The minimum direct gaps in this table belong to 9 crystals that contain boron and result from calculations with HSE06 in VASP. The crystal structures were relaxed with PBE before these calculations. Unlike the other columns, the mean atomic mass comes from the chemical formula, not from a calculation.

| crystal | structure | mean atomic mass (u) | minimum direct gap (eV) |
|---|---|---|---|
| AlBAs2 | R3m | 46.91 | 1.2 |
| InBPN | P3m1 | 42.65 | 0.6 |
| Al3Ga2BN6 | P3m1 | 26.27 | 4.2 |
| Al3BN4 | Pm | 18.47 | 5.5 |
| Al3InB2N6 | P3m1 | 25.12 | 2.2 |
| ScBN2 | Pna2_1 | 20.95 | 3.1 |
| Y2Al5BN8 | P3m1 | 27.22 | 3.2 |
| GaBPN | P3m1 | 31.38 | 1.3 |
| AlBPN | P3m1 | 20.69 | 2.2 |

Sort the table by minimum direct gap, and the mean atomic mass mostly decreases along it. Al3Ga2BN6 and AlBPN go against the tendency. The minimum direct gap of Al3Ga2BN6 is larger (4.2 eV, compared with 2.2 eV), and still its mean atomic mass is higher: 26.27 u compared with 20.69 u. You find a further exception in Y2Al5BN8 and Al3InB2N6. Although Y2Al5BN8 has the larger minimum direct gap, 3.2 eV compared with 2.2 eV for Al3InB2N6, its mean atomic mass of 27.22 u is higher than the 25.12 u of Al3InB2N6. Al3BN4 has the largest minimum direct gap in the table, 5.5 eV, and InBPN has the smallest, 0.6 eV. Take the series AlBPN 2.2 eV, GaBPN 1.3 eV, InBPN 0.6 eV: one element moves down its group, and the minimum direct gap goes down at every step. The 3 crystals that contain phosphorus have a mean minimum direct gap of 1.4 eV. The others average 3.2 eV.